I calculated the formation energy and mean nearest-neighbour distance of 13 crystals of space group R3m with LDA in CP2K and list the results in the table below. The mean atomic mass in the table is not a result of the calculations but follows directly from each formula.

| crystal | mean atomic mass (u) | formation energy (eV/atom) | mean nearest-neighbour distance (Å) |
|---|---|---|---|
| AlInSbAs | 84.62 | -0.228 | 2.5324 |
| Zn6CdTe4Se3 | 89.43 | -0.483 | 2.5176 |
| InTlS3 | 83.08 | -0.437 | 2.5936 |
| In7AsP6 | 76.04 | -0.215 | 2.5339 |
| SnPbTeS | 121.39 | -0.406 | 2.9490 |
| AlGa2BSb4 | 83.03 | 0.092 | 2.4837 |
| TiSn3Se4S4 | 70.68 | -0.579 | 2.5197 |
| AlBiTeSe2 | 104.30 | -0.416 | 2.7464 |
| GePbAs2 | 107.42 | 0.131 | 2.4847 |
| AlGa2BP4 | 37.64 | -0.304 | 2.1909 |
| AlGa2BAs4 | 59.62 | -0.145 | 2.2873 |
| SnAs2P2I2 | 83.47 | 0.025 | 2.7000 |
| MgZnAsBr | 61.13 | -0.536 | 2.4606 |

In terms of mean nearest-neighbour distance, SnPbTeS (2.9490 Å) and AlGa2BP4 (2.1909 Å) mark the two ends of the set. Crystals with a higher mean atomic mass tend to have a larger mean nearest-neighbour distance as well. Compare GePbAs2 and InTlS3. The mean atomic mass of GePbAs2 is higher (107.42 u against 83.08 u), but its mean nearest-neighbour distance is smaller (2.4847 Å against 2.5936 Å), contrary to the tendency. I find another exception in Zn6CdTe4Se3 and In7AsP6. With 89.43 u against 76.04 u, Zn6CdTe4Se3 has the higher mean atomic mass, but its mean nearest-neighbour distance is smaller than that of In7AsP6, at 2.5176 Å compared with 2.5339 Å.